Crystals that contain oxygen: refractive index at 589 nm with excitons and exciton binding energy

For 10 crystals that contain oxygen, the refractive index at 589 nm with excitons and exciton binding energy were calculated with HSE06+BSE in VASP and are given below. The structures used here come from an earlier relaxation with PBEsol. Synthesisability is outside the scope of these calculations, and some entries are hypothetical.

\begin{tabular}{lrr}
\hline
crystal & refractive index at 589 nm, with excitons & binding energy of the lowest direct exciton (eV) \\
\hline
SrTiO3 (R3c) & 2.47 & 0.5 \\
KTaO3 (R-3) & 1.95 & 1.6 \\
BaSrTi2O6 (Imm2) & 2.47 & 0.4 \\
MgTa2O6 (C2/m) & 2.10 & 1.3 \\
MgNb2O6 (C2/m) & 2.17 & 1.1 \\
KLiTa2O6 (R3) & 2.23 & 0.6 \\
SrZrO3 (R3c) & 2.11 & 0.6 \\
MgSc2HfO6 (R3) & 2.10 & 1.0 \\
BaMg2O3 (Immm) & 2.02 & 0.5 \\
TiZnO3 (R-3) & 2.42 & 0.4 \\
\hline
\end{tabular}

A similar refractive index at 589 nm with excitons does not imply a similar exciton binding energy: MgTa2O6 has 2.10 and 1.3 eV, SrZrO3 has 2.11 and 0.6 eV. Refractive index at 589 nm with excitons and exciton binding energy mostly move in opposite directions in this set. MgNb2O6 has a higher refractive index at 589 nm with excitons than BaMg2O3, 2.17 against 2.02, but a larger exciton binding energy, 1.1 eV against 0.5 eV. This runs against the trend. Crystals that contain tantalum, 3 in total, average 1.2 eV in exciton binding energy. The remaining crystals average 0.6 eV.